### Table of crystals that contain cadmium with computed volume per atom, density and band gap

Here we have 9 crystals that contain cadmium. Their volume per atom, density and band gap were computed with PBE, using GPAW. The formula alone gives the mean atomic mass, so that column does not depend on the calculations. Band gaps calculated with PBE are usually smaller than measured ones.

| crystal | structure | mean atomic mass (u) | volume per atom (Å³) | density (g/cm³) | band gap (eV) |
|---|---|---|---|---|---|
| CdSiBi2 | I-42d | 139.61 | 34.6 | 6.7 | 0.000 |
| CdPb2Te3 | P-3m1 | 151.60 | 32.8 | 7.7 | 0.163 |
| Cd4Te2SeS | P3m1 | 101.98 | 31.7 | 5.3 | 0.153 |
| CdSnTe2 | Cmmm | 121.58 | 30.4 | 6.6 | 0.000 |
| ZnCd3S4 | Cm | 66.36 | 24.4 | 4.5 | 1.209 |
| Zr2CdHgS6 | R32 | 68.78 | 22.9 | 5.0 | 0.900 |
| CdGeN2 | P3m1 | 53.26 | 14.0 | 6.3 | 0.000 |
| CdPbH4 | P4/mmm | 53.94 | 12.6 | 7.1 | 0.000 |
| HfZnCdGeO6 | R3 | 52.49 | 11.4 | 7.6 | 2.339 |

The volume per atom and the mean atomic mass tend to go up together: where the volume per atom is larger, the mean atomic mass is mostly higher as well. Look at CdSiBi2 and CdPb2Te3 to see that the rule is not strict: CdSiBi2 has a larger volume per atom (34.6 Å³ against 32.8 Å³), but a lower mean atomic mass (139.61 u against 151.60 u). Looking at the volume per atom, CdSiBi2 sits at the top with 34.6 Å³, while HfZnCdGeO6 is at the bottom with 11.4 Å³. Taking the 3 crystals that contain tellurium on their own gives a mean volume per atom of 31.6 Å³, against 20.0 Å³ for the others.